### Point defects in crystals that contain selenium: maximum atomic spin moment and gap between filled and empty levels

A table of 10 point defects in crystals that contain selenium is given below, with the maximum atomic spin moment and gap between filled and empty levels of each. These quantities were computed with HSE06, and VASP 6.6.1 was used for the calculations. A different method, PBE+D3(BJ), had been used to relax the crystal structures before these calculations were made.

| crystal | crystal structure | defect | max. spin moment of an atom (μB) | gap between filled and empty levels (eV) |
|---|---|---|---|---|
| SiSe2 | Ibam | Fe-doped, cell of 36 atoms | 3.50 | 0.774 |
| Al2SeS | P-6m2 | Fe-doped, cell of 32 atoms | 3.22 | 1.022 |
| Mo2Se3S | P3m1 | S-on-Mo antisite (next to 3 S and 3 Se), cell of 24 atoms | 0.26 | 0.416 |
| ZrHfSnSe6 | P3m1 | As-doped, cell of 36 atoms | 0.24 | 0.000 |
| HfSe2 | CdI2 type | Se vacancy, +0.8% biaxial strain in the (0001) plane, cell of 26 atoms | 0.22 | 0.436 |
| Bi2SeO5 | Aem2 | Zn-doped, cell of 32 atoms | 0.16 | 1.014 |
| Bi2Te2Se | R-3m | Se-on-Bi antisite, cell of 35 atoms | 0.11 | 0.118 |
| Al4SeS3 | P3m1 | Cd-doped, cell of 32 atoms | 0.10 | 0.000 |
| Al4TeSeS2 | P3m1 | Al vacancy (site 1 of 4), cell of 31 atoms | 0.09 | 0.000 |
| Se | P3_121 | Se vacancy, cell of 26 atoms | 0.00 | 0.000 |

When the crystals are compared in pairs, the one with the larger gap between filled and empty levels usually also has the larger maximum atomic spin moment. The trend does not hold everywhere. Compared with the S-on-Mo antisite in Mo2Se3S, Zn-doped Bi2SeO5 has a larger gap between filled and empty levels (1.014 eV against 0.416 eV), but its maximum atomic spin moment is smaller (0.16 μB against 0.26 μB). Another exception is seen when the Se-on-Bi antisite in Bi2Te2Se is compared with As-doped ZrHfSnSe6. Although the gap between filled and empty levels of the Se-on-Bi antisite in Bi2Te2Se is larger (0.118 eV versus 0.000 eV), the maximum atomic spin moment of the Se-on-Bi antisite in Bi2Te2Se is smaller, with 0.11 μB against 0.24 μB. Fe-doped Al2SeS and Zn-doped Bi2SeO5 have nearly the same gap between filled and empty levels, 1.022 eV and 1.014 eV, but clearly different values of maximum atomic spin moment: 3.22 μB for Fe-doped Al2SeS and 0.16 μB for Zn-doped Bi2SeO5.